# Band gap and electron affinity for films with (11-20) faces that contain germanium

For 16 films with (11-20) faces that contain germanium, the band gap and electron affinity below were calculated with PBE using SIESTA 5.4.2. The structures used here are those relaxed with PBEsol.

```
crystal,crystal structure,film,band gap (eV),electron affinity (eV)
Si2GeC(11-20),P3m1,8.6 Å,0.00,4.37
Si2GeSnC2(11-20),P3m1,5.2 Å,0.00,4.33
GeSn2C(11-20),R3m,7.8 Å,0.16,3.95
Ge2Sn3C(11-20),P3m1,4.1 Å,0.42,3.97
Ge3Pb(11-20),P3m1,4.2 Å,0.46,4.11
Si4GeC(11-20),P3m1,3.6 Å,0.53,4.26
Si3Ge2C(11-20),P3m1,3.6 Å,0.53,4.25
GeTe(11-20),R3m,8.3 Å,0.61,3.91
SnGeSiC(11-20),R3m,3.7 Å,0.84,3.94
GeSn(11-20),P3m1,"6.5 Å, H-capped",1.07,3.55
SiGe2Sn(11-20),R3m,"8.2 Å, H-capped",1.16,3.30
SiGe(11-20),R-3m,"7.9 Å, H-capped",1.28,3.28
Si2GeSn(11-20),R3m,"6.1 Å, H-capped",1.49,3.20
Si3Ge(11-20),R3m,"5.8 Å, H-capped",1.51,3.27
Si2Ge3Sn(11-20),P3m1,"6.1 Å, H-capped",1.59,3.04
SiGeSn(11-20),P3m1,"4.2 Å, H-capped",2.00,2.93
```

The band gap mostly falls as the electron affinity rises, being smaller in crystals whose electron affinity is larger. Si4GeC(11-20) is an exception: its electron affinity is larger than that of GeSn2C(11-20) (4.26 eV against 3.95 eV), yet its band gap is larger (0.53 eV against 0.16 eV). Another exception concerns Si3Ge2C(11-20), whose electron affinity of 4.25 eV is larger than the 3.97 eV of Ge2Sn3C(11-20), but whose band gap of 0.53 eV is larger than the 0.42 eV of Ge2Sn3C(11-20). The electron affinity is largest for Si2GeC(11-20) and smallest for SiGeSn(11-20), at 4.37 eV and 2.93 eV. The electron affinity averages 4.15 eV among the 7 crystals that contain carbon and 3.40 eV among the others.